Listed below are 14 crystals that contain oxygen together with their degree of spin polarisation near the Fermi level and net spin moment per atom. These values were obtained from PBEsol calculations in Quantum ESPRESSO. Prior to these calculations, all structures were relaxed with PBE. The mean atomic mass listed in the table is obtained from the formula and not from the calculations.

<table>
<tr><th>crystal</th><th>structure</th><th>mean atomic mass (u)</th><th>degree of spin polarisation (%)</th><th>net moment per atom (μB)</th></tr>
<tr><td>VO2</td><td>P4_2/mnm</td><td>27.6</td><td>92</td><td>0.3</td></tr>
<tr><td>CrFeO3</td><td>R32</td><td>31.2</td><td>14</td><td>1.3</td></tr>
<tr><td>LaTiAl2O6</td><td>P4/mmm</td><td>33.7</td><td>100</td><td>0.1</td></tr>
<tr><td>Sr2MnCrO6</td><td>P4/mmm</td><td>37.8</td><td>94</td><td>0.5</td></tr>
<tr><td>Sr2NbRuO6</td><td>I4/m</td><td>46.5</td><td>81</td><td>0.1</td></tr>
<tr><td>Sr2RuO4</td><td>I4/mmm</td><td>48.6</td><td>7</td><td>0.0</td></tr>
<tr><td>LaTaVO6</td><td>P312</td><td>51.9</td><td>100</td><td>0.1</td></tr>
<tr><td>BaSrRu2O6</td><td>P4/mmm</td><td>52.3</td><td>4</td><td>0.4</td></tr>
<tr><td>MgOsO3</td><td>R-3</td><td>52.5</td><td>44</td><td>0.2</td></tr>
<tr><td>Ba2ZrRuO6</td><td>Fm-3m</td><td>56.3</td><td>95</td><td>0.2</td></tr>
<tr><td>BaRu2PbO6</td><td>I-42m</td><td>64.3</td><td>15</td><td>0.4</td></tr>
<tr><td>ZrRuPb2O6</td><td>C2/m</td><td>70.3</td><td>95</td><td>0.2</td></tr>
<tr><td>ZrRuPb2O6</td><td>I4/m</td><td>70.3</td><td>91</td><td>0.2</td></tr>
<tr><td>LaIrPb2O6</td><td>R-3</td><td>84.2</td><td>24</td><td>0.1</td></tr>
</table>

A mean degree of spin polarisation near the Fermi level of 94 % is obtained for the 3 crystals that contain zirconium, against 52 % for all others. No clear relation between degree of spin polarisation near the Fermi level and net spin moment per atom is apparent in this table.